## Crystals that contain gallium: mean nearest-neighbour distance and formation energy from calculation

The table lists the calculated mean nearest-neighbour distance and formation energy of 12 crystals that contain gallium, obtained at the PET-OMAD-S level with UPET.

<table>
<tr><th>crystal</th><th>structure</th><th>mean nearest-neighbour distance (Å)</th><th>formation energy (eV/atom)</th></tr>
<tr><td>YAl4GaN6</td><td>P3m1</td><td>1.93</td><td>-1.242</td></tr>
<tr><td>Ga2In3SbN6</td><td>P3m1</td><td>2.06</td><td>0.016</td></tr>
<tr><td>Sc4GaInN6</td><td>C2/m</td><td>2.18</td><td>-1.352</td></tr>
<tr><td>Y4AlGaN6</td><td>P-3m1</td><td>2.29</td><td>-1.385</td></tr>
<tr><td>ZnGa4As4S</td><td>R3m</td><td>2.41</td><td>-0.394</td></tr>
<tr><td>Al5GaIn6As2P10</td><td>P1</td><td>2.42</td><td>-0.347</td></tr>
<tr><td>AlGa4Sb4N</td><td>R3m</td><td>2.43</td><td>0.021</td></tr>
<tr><td>AlGa2As3</td><td>P3m1</td><td>2.45</td><td>-0.349</td></tr>
<tr><td>GaSb</td><td>P4_2/mnm</td><td>2.63</td><td>-0.048</td></tr>
<tr><td>Ga5Te3S2</td><td>I4/mmm</td><td>2.64</td><td>-0.270</td></tr>
<tr><td>AlGa</td><td>CsCl type</td><td>2.81</td><td>0.076</td></tr>
<tr><td>GaInSb2</td><td>R-3m</td><td>2.89</td><td>0.021</td></tr>
</table>

- Crystals with a larger mean nearest-neighbour distance mostly had a higher formation energy as well.
- One exception was AlGa2As3 compared with Ga2In3SbN6. Its mean nearest-neighbour distance was larger, at 2.45 Å versus 2.06 Å, but its formation energy, at -0.349 eV/atom, was lower than the 0.016 eV/atom of Ga2In3SbN6.
- A similar departure appeared when Ga5Te3S2 was set beside AlGa4Sb4N. Although the mean nearest-neighbour distance of Ga5Te3S2 was larger, at 2.64 Å to 2.43 Å, its formation energy was lower, at -0.270 eV/atom against 0.021 eV/atom.
- At one end of the range was GaInSb2, with a mean nearest-neighbour distance of 2.89 Å. At the other was YAl4GaN6, with 1.93 Å.